Results for crystals of space group P2/m: Debye temperature, density and shear modulus

Listed below are 11 crystals of space group P2/m with their Debye temperature, density and shear modulus. All values were calculated with MEAM in LAMMPS.

```
crystal,elastic Debye temperature (K),density (g/cm³),shear modulus (GPa)
Al2CoNi,552,6.006,86.6
Fe3Co2Ni7,486,8.565,92.0
Co5Ni,475,8.869,89.5
MnFe2Co2Ni7,466,8.552,84.1
Mn3Co2Ni7,437,8.515,73.6
Ni5Pd,429,9.438,80.9
Fe3Co2Ni,419,8.214,65.9
MnFeCoNi,415,8.250,64.7
MnFeCo2,394,8.335,58.3
MnFe2Ni3,323,8.200,38.7
NiPt7,253,20.260,68.4
```

A tendency can be seen for the Debye temperature to be higher where the shear modulus is higher. An exception is seen with NiPt7 and MnFeCoNi: NiPt7 has the higher shear modulus (68.4 GPa against 64.7 GPa), yet its Debye temperature (253 K) is lower than that of MnFeCoNi (415 K). Averaged over the 8 crystals that contain cobalt, the Debye temperature comes to 456 K. The other crystals give a mean of 335 K.